## Films with (11-20) faces and their calculated band gap, density of states near the Fermi level, surface energy and mean nearest-neighbour distance

Listed here are 15 films with (11-20) faces together with their band gap, density of states near the Fermi level, surface energy and mean nearest-neighbour distance, which were computed with PBE using Quantum ESPRESSO.

| crystal | crystal structure | film | band gap (eV) | DOS within 0.2 eV of the Fermi level (states/eV per atom) | surface energy (J/m²) | mean nearest-neighbour distance (Å) |
|---|---|---|---|---|---|---|
| ZnCd(11-20) | WC type | 8.7 Å | 0.000 | 0.4 | 0.42 | 2.741 |
| ZrHf(11-20) | WC type | 4.8 Å | 0.000 | 1.3 | 1.72 | 2.974 |
| CuPt(11-20) | WC type | 4.1 Å | 0.000 | 1.3 | 1.86 | 2.544 |
| Ti(11-20) | P6/mmm | 11.4 Å | 0.000 | 1.5 | 2.06 | 2.669 |
| Hf3N2(11-20) | R3m | 8.0 Å | 0.000 | 0.6 | 2.21 | 2.135 |
| CoRh(11-20) | WC type | 5.3 Å | 0.000 | 1.3 | 2.33 | 2.468 |
| ZrHfN2(11-20) | P-6m2 | 9.5 Å | 0.000 | 0.5 | 2.45 | 2.186 |
| Rh(11-20) | hcp | 5.5 Å | 0.000 | 2.1 | 2.48 | 2.606 |
| TiMoN2(11-20) | P-6m2 | 5.7 Å | 0.000 | 0.7 | 2.58 | 2.047 |
| ZrTi3N4(11-20) | R-3m | 4.6 Å | 0.000 | 0.5 | 2.67 | 2.089 |
| TiNbCN(11-20) | R3m | 7.7 Å | 0.000 | 0.5 | 2.86 | 2.075 |
| ZrTaCN(11-20) | P3m1 | 9.4 Å | 0.000 | 0.4 | 2.90 | 2.156 |
| Hf2Ti2CN3(11-20) | R-3m | 4.7 Å | 0.000 | 0.5 | 3.00 | 2.129 |
| TiBeB(11-20) | P-6m2 | 8.2 Å | 0.000 | 0.6 | 3.32 | 2.012 |
| WC(11-20) | WC type | 5.8 Å | 0.000 | 0.6 | 3.75 | 2.102 |

At one end of the range stands WC(11-20), whose surface energy of 3.75 J/m² is the highest in the table, and at the other end ZnCd(11-20), with 0.42 J/m². There is a general tendency for the mean nearest-neighbour distance to be smaller in crystals whose surface energy is higher. Hf2Ti2CN3(11-20) and TiMoN2(11-20) go against this: Hf2Ti2CN3(11-20) has the higher surface energy of the two (3.00 J/m² against 2.58 J/m²), yet its mean nearest-neighbour distance is larger (2.129 Å against 2.047 Å). Averaged over the 4 entries that contain carbon, the surface energy is 3.13 J/m², compared with 2.19 J/m² for the rest.